### Films with (010) faces, calculated mean nearest-neighbour distance, band gap, ionisation energy and surface energy

Calculated mean nearest-neighbour distance, band gap, ionisation energy and surface energy for 14 films with (010) faces. Method r2SCAN, program unnamed.

| crystal | crystal structure | film | mean nearest-neighbour distance (Å) | band gap (eV) | ionisation energy (eV) | surface energy (J/m²) |
|---|---|---|---|---|---|---|
| Sr2MgSb2(010) | Cmc2_1 | 8.8 Å | 3.0129 | 1.189 | 3.2 | 0.6 |
| Sc2GeTe3Se(010) | Imm2 | 5.8 Å | 2.7035 | 0.659 | 4.8 | 0.2 |
| AlGaIn2Sb4(010) | Cm | 9.1 Å | 2.6997 | 1.001 | 4.9 | 0.5 |
| Mg2Zn2CdTe5(010) | Imm2 | 8.9 Å | 2.6830 | 2.393 | 5.7 | 0.3 |
| Mg2CdSe3(010) | Cc | 19.0 Å | 2.5617 | 2.613 | 6.4 | 0.5 |
| Al6As5P(010) | Cm | 18.1 Å | 2.4129 | 1.346 | 5.7 | 0.9 |
| MgGeP2(010) | Pna2_1 | 4.1 Å | 2.2794 | 1.800 | 6.0 | 0.6 |
| CaF2(010) | Pnma | 5.3 Å | 2.2035 | 7.685 | 8.7 | 0.7 |
| ZrO2(010) | P2_1/c | 5.2 Å | 1.9761 | 2.661 | 4.0 | 2.5 |
| Sc3AlN4(010) | C2/m | 6.2 Å | 1.9757 | 1.436 | 3.6 | 2.6 |
| LaTaO4(010) | C2/c | 17.1 Å | 1.9645 | 4.390 | 7.1 | 1.2 |
| Al2GaIn3N6(010) | Cm | 5.0 Å | 1.8969 | 0.818 | 5.1 | 1.8 |
| MgVO3(010) | Cmcm | 20.3 Å | 1.8194 | 1.460 | 5.2 | 0.9 |
| AlGaO3(010) | Cc | 5.6 Å | 1.7136 | 3.751 | 7.3 | 1.2 |

Crystals with a higher ionisation energy mostly have a larger band gap as well. Al6As5P(010) and ZrO2(010) go against the trend. Ionisation energy: 5.7 eV and 4.0 eV. Band gap: 1.346 eV and 2.661 eV, so the band gap of Al6As5P(010) is smaller.

Al2GaIn3N6(010) against Sc3AlN4(010) is a further case. The ionisation energy of Al2GaIn3N6(010) is higher (5.1 eV against 3.6 eV), while its band gap, at 0.818 eV, is smaller than the 1.436 eV found for Sc3AlN4(010). CaF2(010) has the highest ionisation energy in the table, 8.7 eV. Sr2MgSb2(010) has the lowest, 3.2 eV.